Computed band gaps for crystals that contain aluminium

With RPBE in VASP, the band gaps were calculated for 19 crystals that contain aluminium. The table collects the results. Before these calculations, the crystal structures had been relaxed with PBE. Mean atomic masses are derived from the formulas and do not come from the calculations.

| crystal | structure | mean atomic mass (u) | band gap (eV) |
|---|---|---|---|
| Al2O3 | C2/m | 20.39 | 4.471 |
| YAl6InO12 | P1 | 27.88 | 3.543 |
| ScAl2GaO6 | P2_1/c | 26.46 | 2.688 |
| Sc2Al4GaInO12 | P-1 | 28.72 | 2.233 |
| Al2InN3 | I4/mmm | 35.13 | 2.097 |
| ScAl2InO6 | P2_1/c | 30.97 | 2.016 |
| Al6AsP5 | P31m | 32.64 | 1.988 |
| Al3As2P | Cmc2_1 | 43.63 | 1.897 |
| Al6As5P | P31m | 47.29 | 1.855 |
| Al3AsP2 | Cm | 36.30 | 1.581 |
| AlGaS3 | R3c | 38.58 | 1.481 |
| Al2Cu2Se3S | C2 | 56.25 | 1.131 |
| AlInCdO4 | R3m | 45.46 | 1.056 |
| AlInCu2O4 | C2/m | 41.61 | 0.863 |
| Al2Ga3As5 | Imm2 | 63.77 | 0.840 |
| AlGaIn2N4 | Cm | 47.80 | 0.616 |
| AlIn2As2P | Imm2 | 72.91 | 0.473 |
| TiTa8AlC6 | P-6m2 | 99.66 | 0.000 |
| HfNbAlC | P-6m2 | 77.60 | 0.000 |

Of the entries, 7 contain oxygen. Their mean band gap is 2.410 eV, while the remaining crystals average 1.163 eV. A higher mean atomic mass usually comes with a smaller band gap in this table, with some exceptions. Not every pair follows this. Al6As5P has a higher mean atomic mass than AlInCu2O4, 47.29 u against 41.61 u, yet its band gap is larger: 1.855 eV against 0.863 eV.